A comparison of sheets that contain nickel by energy above the bulk and net spin moment per atom

For this report I calculated the energy above the bulk and net spin moment per atom of 7 sheets that contain nickel with rev-vdW-DF2, using VASP 6.6.1, and the results are collected in the table.

<table>
<tr><th>crystal</th><th>form</th><th>energy above the bulk (J/m²)</th><th>net moment per atom (μB)</th></tr>
<tr><td>MnNiTe2</td><td>4 layers</td><td>0.47</td><td>0.846</td></tr>
<tr><td>MnNiSe2</td><td>single layer</td><td>0.38</td><td>0.799</td></tr>
<tr><td>NiICl</td><td>single layer</td><td>0.29</td><td>0.664</td></tr>
<tr><td>NiH2O2</td><td>4 layers</td><td>0.55</td><td>0.400</td></tr>
<tr><td>NiPO3</td><td>2 layers</td><td>0.37</td><td>0.400</td></tr>
<tr><td>TiNiCl6</td><td>2 layers</td><td>0.23</td><td>0.250</td></tr>
<tr><td>NiCl2O8</td><td>single layer</td><td>0.14</td><td>0.182</td></tr>
</table>

As far as I can see, the net spin moment per atom tends to be larger where the energy above the bulk is higher, with some exceptions. An example that breaks the pattern is NiH2O2 compared with MnNiSe2. Its energy above the bulk (0.55 J/m²) is higher than that of MnNiSe2 (0.38 J/m²), and still its net spin moment per atom (0.400 μB) is smaller than the 0.799 μB of MnNiSe2.